**Calculated density, mean nearest-neighbour distance and formation energy of crystals that contain gallium**

Listed here are 9 crystals that contain gallium with their density, mean nearest-neighbour distance and formation energy. All values were calculated with r2SCAN+D3(BJ) in the unnamed code.

```
crystal        structure  density (g/cm³)  mean nearest-neighbour distance (Å)  formation energy (eV/atom)
ScGaAu2S4          P-3m1             6.30                                 2.33                     −0.9985
GaCdCuS3              Cm             4.65                                 2.30                     −0.7534
YGaIn2N4              Cm             6.16                                 2.06                     −0.6029
AlGa4P5             Imm2             3.82                                 2.35                     −0.5625
Al2GaTl3TeSe5         Cm             6.07                                 2.50                     −0.5223
GaAg2BSeS3            P1             5.12                                 2.14                     −0.4879
Ga4Te3Se           P-3m1             5.31                                 2.52                     −0.4613
Ga2Se3S2              Cm             4.45                                 2.38                     −0.4510
GaAsTeSe2            R3m             5.99                                 2.66                     −0.2858
```

Among these crystals, the highest formation energy belongs to GaAsTeSe2, at −0.2858 eV/atom, and the lowest to ScGaAu2S4, at −0.9985 eV/atom. On the whole, the formation energy follows the mean nearest-neighbour distance, with a larger mean nearest-neighbour distance usually accompanied by a higher formation energy. For ScGaAu2S4 and YGaIn2N4, the tendency is reversed. Although ScGaAu2S4 has the larger mean nearest-neighbour distance (2.33 Å against 2.06 Å), its formation energy of −0.9985 eV/atom is lower than that of YGaIn2N4, −0.6029 eV/atom. With almost equal mean nearest-neighbour distance, 2.33 Å for ScGaAu2S4 and 2.35 Å for AlGa4P5, the two differ clearly in formation energy: −0.9985 eV/atom against −0.5625 eV/atom. Calculations of this kind do not show whether all of these crystals can be made. Some of them exist only on paper.